None of the numbers in this table were measured. They are the density of states near the Fermi level, maximum atomic spin moment and distance to the site's neighbours of 12 point defects in crystals that contain cobalt, computed with PBE in VASP.

```
crystal,crystal structure,defect,DOS within 0.4 eV of the Fermi level (states/eV per atom),max. spin moment of an atom (μB),mean distance to neighbours (Å)
Al4CoNi3,Fmmm,6.25% Cd,0.522,0.665,2.620
YCo5,P6/mmm,10% Fe,1.306,2.548,2.438
MnCoSb,half-Heusler,"Ni-doped, cell of 24 atoms",0.592,3.321,2.539
FeCoNi,I4mm,"Zn-doped, cell of 27 atoms",1.059,2.605,2.549
FeCo,CsCl type,12.5% Ru,0.755,2.815,2.515
AlFeCo2,Heusler,"Ga-doped, cell of 32 atoms",0.424,2.744,2.494
Al2CoRh,P4/mmm,25% Zn,0.425,0.514,2.615
Co2Ag,CdI2 type,12.5% Au,0.971,1.759,2.723
FeCoSi,P-3m1,"16.7% Ga, −1.2% biaxial strain in the (0001) plane",0.591,2.694,2.579
CoCuPt2,Pmmm,25% Pd,0.976,2.008,2.689
Co,fcc,12.5% Ni,1.136,1.656,2.485
ScCo2,cubic Laves,12.5% Zr,1.204,1.046,2.891
```

Among these crystals, no consistent link between the maximum atomic spin moment and the density of states near the Fermi level stands out. Of the crystals in the table, 3 contain aluminium. Their mean density of states near the Fermi level is 0.457 states/eV per atom, against 0.954 states/eV per atom for the others.